**Table of calculated formation energy and density: crystals of space group P3m1 that contain tin**

This table gives calculated values, not measured ones: the formation energy and density of 6 crystals of space group P3m1 that contain tin, obtained with SevenNet-l3i5 in SevenNet.

| crystal | formation energy (eV/atom) | density (g/cm³) |
|---|---|---|
| CoCu2AuSn4 | -0.0646 | 9.082 |
| K2Sn2CS | 0.0286 | 3.872 |
| Si7Ge4SnC4 | 0.2961 | 4.197 |
| Ni2Cu3Pd4Sn3 | -0.2419 | 9.900 |
| Cu7Ag2Sn2Sb | 0.0747 | 8.901 |
| AgPd2Sn2 | -0.3748 | 9.227 |

The formation energy ranges from -0.3748 eV/atom for AgPd2Sn2 to 0.2961 eV/atom for Si7Ge4SnC4. The table shows a tendency for the formation energy to decrease as the density increases.

The tendency does not hold between Si7Ge4SnC4 and K2Sn2CS: the density is 4.197 g/cm³ for Si7Ge4SnC4 and 3.872 g/cm³ for K2Sn2CS, but the formation energy is 0.2961 eV/atom for Si7Ge4SnC4 and 0.0286 eV/atom for K2Sn2CS, so Si7Ge4SnC4 has the higher formation energy. CoCu2AuSn4 and AgPd2Sn2 have nearly the same density (9.082 g/cm³ and 9.227 g/cm³) but clearly different values of the formation energy (-0.0646 eV/atom and -0.3748 eV/atom).